Using PBE+U in VASP, we obtain the volume per atom and band gap on the k-point mesh of 14 crystals of space group Fdd2. The table below lists the results. Gaps under 0.1 eV are given as zero. We take the mean atomic mass directly from the formula rather than from the calculations.

\begin{tabular}{lrrr}
\hline
crystal & volume per atom (Å³) & mean atomic mass (u) & gap on the k-point mesh (eV) \\
\hline
TiV2TlF10 & 15.6 & 38.9 & 0.00 \\
NaTiMn2F10 & 15.0 & 26.5 & 0.00 \\
Fe2S2O9 & 17.1 & 24.6 & 0.93 \\
Gd2Pd2Ge & 21.4 & 120.0 & 0.00 \\
SrEu2As4 & 28.5 & 98.7 & 0.34 \\
Cr2Co2O7 & 13.1 & 30.4 & 1.14 \\
K2NiSi2O6 & 15.2 & 26.3 & 3.93 \\
NaLiMnO3 & 9.8 & 22.1 & 1.60 \\
Mn3CdTeO8 & 13.5 & 41.0 & 0.38 \\
BaCrOF4 & 14.8 & 40.2 & 1.07 \\
Na2CoSi2O6 & 13.4 & 23.4 & 3.13 \\
Eu2YSi2Ge3 & 23.6 & 83.4 & 0.00 \\
V3AgF10 & 14.8 & 32.2 & 1.33 \\
NaCr3F10 & 13.8 & 26.4 & 2.95 \\
\hline
\end{tabular}

In most cases, a crystal with a larger band gap on the k-point mesh has a lower mean atomic mass. Compared with NaTiMn2F10, BaCrOF4 has a larger band gap on the k-point mesh, 1.07 eV against 0.00 eV, but a mean atomic mass that is higher, 40.2 u against 26.5 u. K2NiSi2O6 and NaLiMnO3 form a further exception: K2NiSi2O6 has the larger band gap on the k-point mesh (3.93 eV against 1.60 eV), yet its mean atomic mass of 26.3 u is higher than the 22.1 u of NaLiMnO3.